# Crystals of space group Fm-3m that contain silver compared by mean nearest-neighbour distance and density

For 14 crystals of space group Fm-3m that contain silver, the mean nearest-neighbour distance and density shown below come from calculations with PBE, run in SIESTA. Unlike the other columns, the mean atomic mass needs no calculation, since the formula alone fixes it.

```
crystal,mean atomic mass (u),mean nearest-neighbour distance (Å),density (g/cm³)
Cs2YAgBr6,94.20,3.0274,4.384
AlAg3,87.65,2.8215,8.417
Ba2AgIO6,60.54,2.2410,6.339
LiAg3,82.64,2.8094,8.039
Cs2AgSbI6,125.69,3.2801,4.648
Na2ScAgF6,31.28,2.2677,3.068
K2AgWF6,48.39,2.3178,4.378
Cs2AgSbBr6,97.49,3.0799,4.386
Ag3Mo,104.89,2.8207,10.082
AgMo3,98.93,2.7629,10.083
Rb2TiAgF6,44.07,2.2683,4.178
K2CoAgF6,35.90,2.2121,3.767
Cs2AgSbCl6,70.81,2.9287,3.664
Cs2TiAgF6,53.55,2.2942,4.820
```

As a rule, mean nearest-neighbour distance and mean atomic mass rise together in this table. The tendency has exceptions, among them Cs2AgSbCl6 and AgMo3. Although the mean nearest-neighbour distance of Cs2AgSbCl6 is larger, at 2.9287 Å against 2.7629 Å, its mean atomic mass is lower: 70.81 u against 98.93 u. Consider Cs2AgSbCl6 2.9287 Å, Cs2AgSbBr6 3.0799 Å, Cs2AgSbI6 3.2801 Å. Each step replaces one element by the one below it in the periodic table, and each step raises the mean nearest-neighbour distance. Looking at mean nearest-neighbour distance alone, Cs2AgSbI6 leads with 3.2801 Å, and K2CoAgF6 trails with 2.2121 Å.